# Point defects in crystals that contain cadmium: defect formation energy, gap between filled and empty levels and outward shift of the neighbours

We ran LDA calculations in VASP 6.6.1 on 17 point defects in crystals that contain cadmium, and the table shows the resulting defect formation energy, gap between filled and empty levels and outward shift of the neighbours.

| crystal | crystal structure | defect | defect formation energy (eV) | gap between filled and empty levels (eV) | mean outward shift of neighbours (Å) |
|---|---|---|---|---|---|
| MgZn2CdO4 | P3m1 | Zn-on-Cd antisite, cell of 32 atoms | -1.21 | 0.709 | -0.174 |
| MgCdTe2 | P3m1 | Mg-on-Cd antisite, cell of 36 atoms | -0.98 | 1.395 | -0.020 |
| ZnCdSeS | P3m1 | Se-on-S antisite, −1.5% biaxial strain in the (0001) plane, cell of 36 atoms | 0.33 | 0.484 | 0.088 |
| MgZnCdHgTe4 | I-4 | Cd-on-Mg antisite, cell of 32 atoms | 0.94 | 0.637 | 0.019 |
| Zn3CdHg2Te6 | P3m1 | Hg vacancy (site 1 of 2), cell of 35 atoms | 0.99 | 0.000 | -0.388 |
| Cd3TeS2 | P3m1 | Cd vacancy (next to 1 S and 3 Te), −3% biaxial strain in the (0001) plane, cell of 23 atoms | 1.06 | 0.000 | -0.369 |
| CdHgSeS | R3m | Se vacancy, cell of 27 atoms | 1.45 | 0.985 | -0.392 |
| CdHgTeSe | P3m1 | Se vacancy, cell of 35 atoms | 1.97 | 0.243 | -0.309 |
| Cd5HgTe6 | P3m1 | Te-on-Cd antisite (site 2 of 5), cell of 36 atoms | 2.16 | 0.241 | 0.165 |
| Zn3CdO4 | P3m1 | O vacancy (site 3 of 4), cell of 31 atoms | 2.24 | 0.937 | -0.167 |
| Cd2TeS | P3m1 | Cd vacancy (next to 3 S and 1 Te), cell of 35 atoms | 2.33 | 0.000 | -0.082 |
| MgZnCd4Se6 | Pm | Se vacancy (site 2 of 6), cell of 23 atoms | 2.70 | 1.306 | -0.302 |
| Zn2Cd2SeS3 | Pmm2 | S vacancy (next to 2 Cd and 2 Zn), cell of 31 atoms | 3.19 | 1.605 | -0.219 |
| VCd2AsO7 | Cm | O vacancy (site 3 of 5), cell of 32 atoms | 4.64 | 0.828 | -0.139 |
| Mg3Zn2CdO6 | P3m1 | O vacancy (next to 1 Mg and 3 Zn), cell of 35 atoms | 5.06 | 0.594 | -0.124 |
| Lu2CdS4 | spinel | Lu vacancy, cell of 27 atoms | 9.34 | 0.000 | 0.018 |
| Cd2SnO4 | spinel | Sn vacancy, cell of 27 atoms | 10.27 | 0.000 | 0.258 |

We could not find any clear connection between the gap between filled and empty levels and the outward shift of the neighbours in these crystals. The largest outward shift of the neighbours in the table belongs to the Sn vacancy in Cd2SnO4 (0.258 Å), and the smallest to the Se vacancy in CdHgSeS (-0.392 Å). The defects are neutral, and their energies refer to atoms exchanged with the pure elements.